# Gold-doped crystals: change in volume per atom and distance to the site's neighbours

The table below lists the change in volume per atom and distance to the site's neighbours of 7 gold-doped crystals, all calculated with GFN1-xTB in tblite 0.8.0.

```
crystal  crystal structure                      defect  change in volume (%)  mean distance to neighbours (Å)
Ru                     fcc  Au-doped, cell of 27 atoms                  0.87                             2.77
Ti                     hcp  Au-doped, cell of 36 atoms                 -1.32                             2.92
CoSi                 P2_13  Au-doped, cell of 32 atoms                  2.89                             2.69
Pd                     fcc  Au-doped, cell of 27 atoms                  0.81                             2.85
InAs           zinc blende  Au-doped, cell of 32 atoms                 -0.90                             2.59
InP            zinc blende  Au-doped, cell of 32 atoms                 -0.90                             2.53
Rh                     fcc  Au-doped, cell of 27 atoms                  1.02                             2.75
```

Distance to the site's neighbours runs from 2.53 Å for Au-doped InP up to 2.92 Å for Au-doped Ti. Distance to the site's neighbours and change in volume per atom do not appear to be connected in any clear way across these crystals.